We calculate the maximum atomic spin moments of 7 crystals that contain silicon with LDA, using GPAW 26.7.0, and collect the results in the table below. All calculations use geometries relaxed beforehand with rev-vdW-DF2. You do not need a calculation for the mean atomic mass, since the formula already gives it.

```
crystal             mean atomic mass (u)  max. spin moment of an atom (μB)
CrSiTe3 (R-3)                       92.6                               2.8
VSiSnC (P3m1)                       52.4                               1.6
MoSiSnO6 (R3)                       37.6                               1.5
V2Si3Sn2C3 (P3m1)                   46.0                               1.4
Ti2Si3Sn2C3 (P3m1)                  45.3                               0.2
TiSi2SnC2 (P3m1)                    41.1                               0.0
TiSi3SnC3 (P3m1)                    35.9                               0.0
```

Split the table into the 3 crystals that contain titanium and the rest. The mean maximum atomic spin moment is 0.1 μB in the first group and 1.8 μB in the second. Sort the table by maximum atomic spin moment, and the mean atomic mass mostly increases along with it. The tendency breaks for MoSiSnO6 and Ti2Si3Sn2C3. With 1.5 μB against 0.2 μB, the maximum atomic spin moment of MoSiSnO6 is larger, yet its mean atomic mass (37.6 u) is lower than that of Ti2Si3Sn2C3 (45.3 u).

Calculations like these leave open whether every crystal in the list can be made, and some of them exist only on paper.